Table: longitudinal speed of sound, volume per atom and Young's modulus, crystals of space group P6_222

For each of 8 crystals of space group P6_222, the longitudinal speed of sound, volume per atom and Young's modulus were calculated with PBE, using VASP, and are entered in the table.

```
crystal  longitudinal speed of sound (km/s)  volume per atom (Å³)  Young's modulus (GPa)
WSi2                                   6.54                13.620                  361.9
MoSi2                                  8.09                13.545                  361.5
WSn2                                   4.32                19.940                  169.0
MoPb2                                  3.34                22.673                   99.4
SiO2                                   8.58                14.026                   82.8
WPb2                                   3.02                22.786                   81.9
ZnTe                                   3.70                26.630                   65.3
TiO2                                   6.61                20.163                   40.2
```

On the whole, crystals with a higher longitudinal speed of sound have a smaller volume per atom, though not without exception. The trend fails for SiO2 and WSi2. Although the longitudinal speed of sound of SiO2 is higher (8.58 km/s, against 6.54 km/s), its volume per atom is larger, at 14.026 Å³ against 13.620 Å³. Similar longitudinal speed of sound, different volume per atom: WSi2 has 6.54 km/s and 13.620 Å³, TiO2 has 6.61 km/s and 20.163 Å³. Split by whether they contain silicon: 3 crystals do, with a mean longitudinal speed of sound of 7.74 km/s, and the rest average 4.20 km/s. SiO2 has the highest longitudinal speed of sound, at 8.58 km/s. WPb2 has the lowest, at 3.02 km/s. PBE usually gives volumes slightly larger than measured, and so densities slightly too low.